# Calculated effective electron mass, minimum direct gap and mean nearest-neighbour distance for crystals that contain nitrogen

The table lists the effective electron mass, minimum direct gap and mean nearest-neighbour distance of 13 crystals that contain nitrogen, calculated with rev-vdW-DF2 in VASP.

| crystal | structure | electron mass (mₑ) | minimum direct gap (eV) | mean nearest-neighbour distance (Å) |
|---|---|---|---|---|
| AlB3N4 | Pm | 0.7 | 3.590 | 1.543 |
| Al3B5N8 | C2 | 1.0 | 2.992 | 1.538 |
| AlB2N3 | Amm2 | 0.5 | 2.989 | 1.496 |
| AlB4N5 | Cm | 0.9 | 2.720 | 1.468 |
| AlBN2 | Pmma | 0.5 | 2.629 | 1.542 |
| GaAlN2 | R3m | 0.2 | 2.623 | 1.911 |
| GaBN2 | Pmma | 0.5 | 2.240 | 1.548 |
| Sc3AlB2N6 | Cm | 1.8 | 1.726 | 1.712 |
| Al2B4PN5 | Cm | 0.8 | 1.412 | 1.571 |
| AgBiHN | R3m | 0.4 | 1.181 | 2.119 |
| YGaBN3 | Cmcm | 0.5 | 0.614 | 1.746 |
| AlIn2N3 | Cmcm | 0.1 | 0.555 | 2.008 |
| AlB3PN3 | P-6m2 | 0.3 | 0.387 | 1.787 |

In general, the mean nearest-neighbour distance decreases as the effective electron mass increases, though not in every case. The trend does not always hold. Sc3AlB2N6 has a larger effective electron mass than AlB2N3 (1.8 mₑ against 0.5 mₑ), yet its mean nearest-neighbour distance is larger: 1.712 Å compared with 1.496 Å. Crystals that contain boron, 10 in number, average 0.8 mₑ in effective electron mass, compared with 0.2 mₑ for the rest. Sc3AlB2N6 has the largest effective electron mass in the table (1.8 mₑ), and AlIn2N3 has the smallest effective electron mass (0.1 mₑ). Calculations of this kind do not show whether all of these crystals can be made. Some exist only on paper.